Listed below are 14 crystals of three elements. For each, the degree of spin polarisation near the Fermi level and net spin moment per atom were calculated with rev-vdW-DF2, using VASP. Atomic positions and cells were relaxed beforehand with PBEsol.

```
crystal	structure	degree of spin polarisation (%)	net moment per atom (μB)
SrMn2Sb2	P-3m1	43.62	1.23
Mn4AlGa3	Pmmm	27.43	1.17
Mn2CuSn	Ama2	1.99	1.08
SrMn2As2	P-3m1	1.06	0.92
Cr3RuAs4	P2/m	7.28	0.91
CaZrFe4	F-43m	10.86	0.89
Co5CuSn2	Pmm2	64.34	0.59
TiCr4C5	R-3m	40.13	0.42
MgFeO3	R-3	100.00	0.40
ScHfMn4	F-43m	39.74	0.31
VPtTe4	P2/m	46.33	0.26
Co5Si3Ge2	P4/mmm	24.73	0.25
CoRuSi2	P2_1	10.58	0.16
LiFeAs	P4/nmm	36.15	0.09
```

The net spin moment per atom and the degree of spin polarisation near the Fermi level show no clear relation in this table. The degree of spin polarisation near the Fermi level ranges from 1.06 % for SrMn2As2 to 100.00 % for MgFeO3.